Electron affinity, minimum direct gap and ionisation energy computed for films that contain arsenic

For 9 films that contain arsenic I have put together the electron affinity, minimum direct gap and ionisation energy below. None of these numbers are measured. They come from HSE06 calculations run in VASP 6.6.1. The crystal structures themselves had been relaxed beforehand with a different method, PBEsol.

<table>
<tr><th>crystal</th><th>crystal structure</th><th>film</th><th>electron affinity (eV)</th><th>minimum direct gap (eV)</th><th>ionisation energy (eV)</th></tr>
<tr><td>AlIn2SbAs2(010)</td><td>Imm2</td><td>8.7 Å</td><td>3.744</td><td>1.420</td><td>5.1</td></tr>
<tr><td>InAs(110)</td><td>zinc blende</td><td>12.9 Å</td><td>3.992</td><td>1.242</td><td>5.2</td></tr>
<tr><td>GaIn2As3(100)</td><td>I-4m2</td><td>8.4 Å</td><td>3.693</td><td>1.564</td><td>5.3</td></tr>
<tr><td>Ga3SbAsP(11-20)</td><td>P3m1</td><td>6.1 Å</td><td>4.608</td><td>0.934</td><td>5.4</td></tr>
<tr><td>In2AsP(11-20)</td><td>R3m</td><td>8.5 Å</td><td>3.674</td><td>1.766</td><td>5.4</td></tr>
<tr><td>In5As2P3(100)</td><td>I-4m2</td><td>8.4 Å</td><td>3.672</td><td>1.798</td><td>5.5</td></tr>
<tr><td>AlGaSbAs(11-20)</td><td>P3m1</td><td>4.2 Å</td><td>3.569</td><td>2.295</td><td>5.8</td></tr>
<tr><td>Al3As2P(100)</td><td>I-4m2</td><td>9.9 Å</td><td>4.461</td><td>1.765</td><td>5.9</td></tr>
<tr><td>Al2AsP(11-20)</td><td>R3m</td><td>11.8 Å</td><td>4.220</td><td>2.194</td><td>6.0</td></tr>
</table>

Of the crystals in the table, AlGaSbAs(11-20) has the largest minimum direct gap (2.295 eV) and Ga3SbAsP(11-20) the smallest minimum direct gap (0.934 eV). As a rough guide, the crystals whose ionisation energy is higher are mostly also the ones whose minimum direct gap is larger. An example that does not fit is Ga3SbAsP(11-20), whose ionisation energy of 5.4 eV is higher than the 5.1 eV of AlIn2SbAs2(010), while its minimum direct gap, at 0.934 eV, is smaller than the 1.420 eV of AlIn2SbAs2(010). Likewise, Al3As2P(100) has a higher ionisation energy than In5As2P3(100) (5.9 eV and 5.5 eV), but the minimum direct gap of Al3As2P(100) is smaller than that of In5As2P3(100), with 1.765 eV against 1.798 eV. If you separate out the 4 crystals that contain aluminium, their mean minimum direct gap is 1.918 eV, compared with 1.461 eV for the rest.